# Crystals of space group P4_322: band gap on the k-point mesh and lattice parameter a

The table below lists the band gap on the k-point mesh and lattice parameter a of 11 crystals of space group P4_322, calculated with PBE+U in VASP 6.6.1. Gaps under 0.1 eV are given as zero. The mean atomic mass is not a result of the calculations but follows directly from the formula.

```
crystal   gap on the k-point mesh (eV)  a (Å)  mean atomic mass (u)
LiCrBiO4                          0.95  6.497                 47.42
LiFeWO4                           1.98  6.211                 44.37
LiVSbO4                           1.00  6.518                 34.81
NaCrFeO4                          0.83  6.157                 27.83
LiTaMnO4                          3.51  6.257                 43.83
LiTaCoO4                          3.05  6.148                 44.40
ZnCrHgO4                          0.46  6.260                 54.57
NaNbFeO4                          2.50  6.498                 33.68
VAgBiO4                           0.35  6.702                 61.68
FeAgSbO4                          0.10  6.598                 49.92
Li2MnF4                           4.37  6.110                 20.69
```

VAgBiO4 shows the largest lattice parameter a in the table (6.702 Å), while the smallest belongs to Li2MnF4 (6.110 Å). Where the lattice parameter a is larger, the band gap on the k-point mesh is mostly smaller. NaNbFeO4 goes against this trend. Its lattice parameter a is larger than that of NaCrFeO4, 6.498 Å against 6.157 Å. Yet its band gap on the k-point mesh is larger, 2.50 eV against 0.83 eV. LiTaMnO4 and ZnCrHgO4 have nearly the same lattice parameter a, 6.257 Å and 6.260 Å, but clearly different band gaps on the k-point mesh, 3.51 eV and 0.46 eV. Some of the crystals here exist only on paper, and calculations of this kind cannot show whether all of them can be made.